This table holds volume per atom and maximum zone-centre phonon frequency without LO shift of 8 crystals of two elements, all worked out by calculation in the unnamed code with rVV10.

| crystal | volume per atom (Å³) | max. phonon at Γ, no LO shift (cm⁻¹) |
|---|---|---|
| In2Se3 (Cmc2_1) | 28.48 | 216.60 |
| CrTe2 (P-3m1) | 26.67 | 217.49 |
| Sb2S3 (Pnma) | 25.48 | 312.84 |
| CdCl2 (R-3m) | 25.26 | 222.30 |
| SnO (Pmn2_1) | 19.70 | 463.61 |
| NiSe2 (CdI2 type) | 19.05 | 245.50 |
| AuO2 (Fd-3m) | 16.87 | 446.81 |
| NbN (rock salt) | 11.09 | 362.42 |

On the whole, the maximum zone-centre phonon frequency without LO shift is lower where the volume per atom is larger. Not every pair follows the tendency. SnO has a larger volume per atom than NbN (19.70 Å³ and 11.09 Å³), but its maximum zone-centre phonon frequency without LO shift is higher (463.61 cm⁻¹ and 362.42 cm⁻¹). Of the crystals listed, In2Se3 has the largest volume per atom (28.48 Å³). The smallest belongs to NbN (11.09 Å³).